The following table gives surface energy and band gap for each of 9 films that contain indium, as calculated at the PBE level in the unnamed plane-wave code.

| crystal | crystal structure | film | surface energy (J/m²) | band gap (eV) |
|---|---|---|---|---|
| GaInSe3(11-20) | R3c | 13.6 Å | -0.2 | 0.591 |
| In2Ag(101) | I4/mcm | 8.9 Å | 0.4 | 0.000 |
| GaIn4As5(010) | Imm2 | 10.8 Å | 0.5 | 0.566 |
| Mg3ZnIn2(010) | P-62m | 14.9 Å | 0.6 | 0.000 |
| InP(110) | zinc blende | 16.9 Å | 0.6 | 0.884 |
| Y2ScInN4(100) | I-4m2 | 12.0 Å | 0.9 | 1.146 |
| In3Ag2Au3Pd4(010) | Imm2 | 6.3 Å | 0.9 | 0.000 |
| GaInN2(010) | R-3m | 6.4 Å | 1.1 | 0.000 |
| AlInO3(11-20) | R3m | 9.8 Å | 1.2 | 1.304 |

The surface energy ranges from -0.2 J/m² for GaInSe3(11-20) to 1.2 J/m² for AlInO3(11-20). The surface energy does not follow the band gap in any evident way for this set of crystals.